Calculations with PBEsol in GPAW give the density and lattice parameter b of the 11 crystals of space group P2_1/m that contain silicon shown in the table.

| crystal | density (g/cm³) | b (Å) |
|---|---|---|
| Pt6Si5 | 13.037 | 3.515 |
| TiIrSi2 | 8.795 | 3.994 |
| Ti2NiPtSi2 | 8.182 | 3.710 |
| WMoSi4 | 8.119 | 4.528 |
| Pd4Si3Ge | 8.113 | 3.458 |
| HfTiSi2 | 7.450 | 3.690 |
| CoNiSiGe | 7.369 | 3.204 |
| TiPdSi2 | 5.927 | 3.513 |
| ZrTiSi2 | 5.069 | 3.697 |
| TiNbSi4 | 4.884 | 3.575 |
| Si2GeP4 | 2.736 | 3.715 |

Among these crystals the lattice parameter b is largest for WMoSi4 (4.528 Å) and smallest for CoNiSiGe (3.204 Å). Across the table, lattice parameter b does not follow density in any evident way. The lattice parameter b averages 3.459 Å among the 3 crystals that contain germanium and 3.778 Å among the rest. The density of Ti2NiPtSi2 (8.182 g/cm³) is close to that of WMoSi4 (8.119 g/cm³), while the lattice parameter b is 3.710 Å and 4.528 Å respectively.